We ran GFN1-xTB calculations in tblite on 16 point defects in crystals that contain carbon, and what you see in the table are the resulting distance to the site's neighbours and change in volume per atom.

```
crystal  crystal structure                                                                defect  mean distance to neighbours (Å)  change in volume (%)
Ti3CN2               P-3m1                                                               12.5% P                            2.323                   5.6
C                  diamond                                            As-doped, cell of 54 atoms                            1.776                   4.4
Ti2C              I4_1/amd                                             P-doped, cell of 24 atoms                            2.364                   4.1
SiC3                   R3m  P-doped, −0.75% biaxial strain in the (0001) plane, cell of 28 atoms                            1.953                   2.5
SiGe4C5                 Cm                                            Bi-doped, cell of 30 atoms                            2.264                   2.4
Si5SnC6                 Cm                                                               8.33% B                            2.037                   1.7
SiGe3C4                 Cm                                                              16.7% Sb                            2.245                   1.6
Ti8CN3               P-4m2                                             B-doped, cell of 24 atoms                            2.171                   1.4
Ti2CN                 Pmmn                                                              6.25% Pb                            2.254                   1.3
Ti6CN5                C2/m                                                                 20% O                            2.159                   1.3
TiVCN                  R3m                                                                 25% O                            2.073                   0.5
Si4GeC5              I-4m2                                            Sb-doped, cell of 50 atoms                            2.110                   0.5
SiGe5C6               P31m                                                              6.67% Al                            2.064                   0.3
Ti4WC5                R-3m                                                              8.33% Ag                            2.188                  -0.2
SiC                   Pmm2    H-doped, +2.4% biaxial strain in the (010) plane, cell of 32 atoms                            2.049                  -1.3
Ti4C3N               Pm-3m                                             V-doped, cell of 32 atoms                            2.175                  -2.3
```

If you try to match change in volume per atom against distance to the site's neighbours, nothing systematic comes out here. Among these crystals, Ti3CN2 with 12.5% P has the largest change in volume per atom, 5.6 %, while V-doped Ti4C3N has the smallest, -2.3 %.